## Table: band gaps of crystals of space group C2/m that contain selenium

Entries: 9 crystals of space group C2/m that contain selenium. Columns: band gaps, as calculated with r2SCAN in VASP. Structures were relaxed beforehand with PBE. The mean atomic mass is not a calculated result. It follows from the formula.

<table>
<tr><th>crystal</th><th>mean atomic mass (u)</th><th>band gap (eV)</th></tr>
<tr><td>Pb3SeS2</td><td>127.45</td><td>0.722</td></tr>
<tr><td>Sb4Te5Se</td><td>120.40</td><td>0.263</td></tr>
<tr><td>LiTl2Bi3Se6</td><td>126.37</td><td>0.680</td></tr>
<tr><td>PdTeSe</td><td>104.33</td><td>0.000</td></tr>
<tr><td>Ga2In3Te3Se2</td><td>102.46</td><td>0.000</td></tr>
<tr><td>Pb3TeSe2</td><td>151.19</td><td>0.825</td></tr>
<tr><td>Sn6SeS5</td><td>79.29</td><td>0.000</td></tr>
<tr><td>Pb8Te7Se</td><td>164.36</td><td>1.058</td></tr>
<tr><td>Pb5SeS4</td><td>124.32</td><td>0.753</td></tr>
</table>

Crystals that contain lead, 4 in all, show a mean band gap of 0.840 eV. For the others the mean is 0.189 eV. In most cases a higher mean atomic mass comes with a larger band gap. Not every pair follows this. For Pb3SeS2 the mean atomic mass is 127.45 u, for Pb5SeS4 it is 124.32 u, yet the band gap of Pb3SeS2, at 0.722 eV, is smaller than the 0.753 eV of Pb5SeS4.